### A table of minimum direct gap, formation energy, density and volume per atom for crystals of space group Cmc2_1

In this example, VASP and r2SCAN were used to calculate the minimum direct gap, formation energy, density and volume per atom for 11 crystals of space group Cmc2_1, and the results are collected in the table below.

| crystal | minimum direct gap (eV) | formation energy (eV/atom) | density (g/cm³) | volume per atom (Å³) |
|---|---|---|---|---|
| Li2S3 | 2.3 | −0.839 | 1.9 | 18.89 |
| K2S3 | 1.7 | −0.970 | 2.1 | 27.25 |
| Na2S3 | 1.7 | −0.822 | 2.2 | 21.19 |
| Na2SiO3 | 5.0 | −2.595 | 2.7 | 12.70 |
| B2O3 | 9.6 | −2.567 | 3.1 | 7.49 |
| Mg2ZnSe2S | 3.1 | −1.306 | 3.5 | 23.78 |
| Ga2InP3 | 1.5 | −0.441 | 4.4 | 21.96 |
| AlGa2N3 | 3.2 | −1.016 | 5.2 | 11.08 |
| Zn3Te2S | 2.1 | −0.674 | 5.3 | 25.27 |
| ScTaO4 | 4.1 | −3.364 | 6.3 | 12.70 |
| Hf3N2O3 | 3.8 | −3.020 | 9.2 | 13.84 |

A quick scan shows that the volume per atom ranges from 7.49 Å³ for B2O3 up to 27.25 Å³ for K2S3. One trend stands out: when the minimum direct gap is larger, the volume per atom is in most cases smaller. Not every pair follows it. Compare Mg2ZnSe2S and Na2S3: the minimum direct gap of Mg2ZnSe2S is 3.1 eV, that of Na2S3 is 1.7 eV, but for the volume per atom we find 23.78 Å³ for Mg2ZnSe2S and 21.19 Å³ for Na2S3, so the volume per atom of Mg2ZnSe2S is larger. For a further exception, take Zn3Te2S and Ga2InP3. You would expect Zn3Te2S, with the larger minimum direct gap of 2.1 eV against 1.5 eV, to follow the trend. Its volume per atom, however, is larger: 25.27 Å³ for Zn3Te2S compared with 21.96 Å³ for Ga2InP3.